This table gathers calculated values of the Debye temperature and elastic constant C33 for 14 crystals of three elements. All of them come from SevenNet-0 calculations run in SevenNet 0.13.0.

\begin{tabular}{lrrr}
\hline
crystal & structure & elastic Debye temperature (K) & C33 (GPa) \\
\hline
TiNbN2 & P-6m2 & 700 & 693.5 \\
HfTi2N3 & P-3m1 & 568 & 369.4 \\
V6CN2 & P-31m & 530 & 362.7 \\
Ta2VN3 & P-6m2 & 484 & 691.8 \\
ScInO3 & R32 & 474 & 209.9 \\
Sc4InN5 & R3m & 463 & 227.3 \\
TaCrC2 & R-3m & 459 & 307.7 \\
TaNbC2 & P-6 & 411 & 486.8 \\
MgFeGe & P-62m & 332 & 125.4 \\
NiPt2Ru & P4/mmm & 299 & 287.4 \\
NiAgIr2 & P4mm & 269 & 228.7 \\
ScTi6Sn6 & P6/mmm & 238 & 127.4 \\
In8Cu5Au3 & P-3m1 & 155 & 115.4 \\
NaLiHg & P-6m2 & 125 & 18.6 \\
\hline
\end{tabular}

Looking at the Debye temperature column, TiNbN2 stands at the top with 700 K, whereas NaLiHg, at 125 K, has the lowest Debye temperature of the table. The two properties tend to move together: where the Debye temperature is higher, the elastic constant C33 is usually higher too. The comparison between ScInO3 and TaNbC2 departs from this pattern, since ScInO3 has the higher Debye temperature, 474 K against 411 K, while its elastic constant C33 is lower, 209.9 GPa against 486.8 GPa. Averaged over the 5 crystals that contain nitrogen, the Debye temperature is 549 K. For the rest of the table the mean is 307 K.